## Change in volume per atom and distance to the site's neighbours for a set of tin-doped crystals

Given below are change in volume per atom and distance to the site's neighbours of 10 tin-doped crystals, as calculated with PET-OMat-S using UPET.

```
crystal     crystal structure                      defect  change in volume (%)  mean distance to neighbours (Å)
TiSe                NiAs type  Sn-doped, cell of 36 atoms                   3.9                             2.77
In6PN5                   P3m1  Sn-doped, cell of 48 atoms                   0.2                             2.14
AlInP2                    R3m  Sn-doped, cell of 28 atoms                  -0.2                             2.53
NbAlO4                   C2/m  Sn-doped, cell of 36 atoms                   3.0                             2.06
Al3Ga2InP6                 Cm  Sn-doped, cell of 36 atoms                   1.2                             2.52
SrAlGaS4               P4/nbm  Sn-doped, cell of 28 atoms                   2.2                             2.44
In2AsP                     Cm  Sn-doped, cell of 24 atoms                   0.7                             2.64
Ga6Sb5As                   Cm  Sn-doped, cell of 36 atoms                   1.7                             2.85
Ga2InAs3                I-4m2  Sn-doped, cell of 30 atoms                   0.6                             2.66
PbS                 rock salt  Sn-doped, cell of 32 atoms                   1.3                             3.09
```

The distance to the site's neighbours and the change in volume per atom appear unrelated here. The distance to the site's neighbours ranges from 2.06 Å for Sn-doped NbAlO4 to 3.09 Å for Sn-doped PbS. A mean distance to the site's neighbours of 2.39 Å is found for the 4 crystals that contain aluminium, against 2.69 Å for the rest.